For each of 8 crystals of space group Immm, product of resistivity and mean free path, electron–phonon coupling constant, bulk modulus and shear modulus are given. These were obtained with PBEsol, run in the unnamed plane-wave code.

<table>
<tr><th>crystal</th><th>resistivity × mean free path (×10⁻¹⁶ Ω m²)</th><th>electron–phonon coupling λ</th><th>bulk modulus (GPa)</th><th>shear modulus (GPa)</th></tr>
<tr><td>Cu2Ru</td><td>5.785</td><td>0.4</td><td>214.35</td><td>65.6</td></tr>
<tr><td>Zr2AlSi2</td><td>15.844</td><td>0.3</td><td>140.74</td><td>85.0</td></tr>
<tr><td>PdRh2</td><td>4.362</td><td>0.4</td><td>263.07</td><td>123.7</td></tr>
<tr><td>Nb2CoSi2</td><td>13.489</td><td>0.3</td><td>221.87</td><td>137.1</td></tr>
<tr><td>PdW2B2</td><td>16.711</td><td>0.4</td><td>316.91</td><td>141.8</td></tr>
<tr><td>Zr3CN2</td><td>9.333</td><td>0.5</td><td>258.04</td><td>171.2</td></tr>
<tr><td>Rh2Ru</td><td>5.187</td><td>0.4</td><td>314.17</td><td>198.4</td></tr>
<tr><td>Ti2VC3</td><td>11.492</td><td>0.5</td><td>287.75</td><td>210.1</td></tr>
</table>

A higher bulk modulus mostly goes with a higher shear modulus here. The trend is not followed by PdW2B2 and Ti2VC3. The bulk modulus of PdW2B2 is higher (316.91 GPa, against 287.75 GPa for Ti2VC3), while the shear modulus of PdW2B2, at 141.8 GPa, is lower than the 210.1 GPa of Ti2VC3. At 316.91 GPa, the bulk modulus of PdW2B2 is the highest in the table. The lowest is that of Zr2AlSi2, at 140.74 GPa.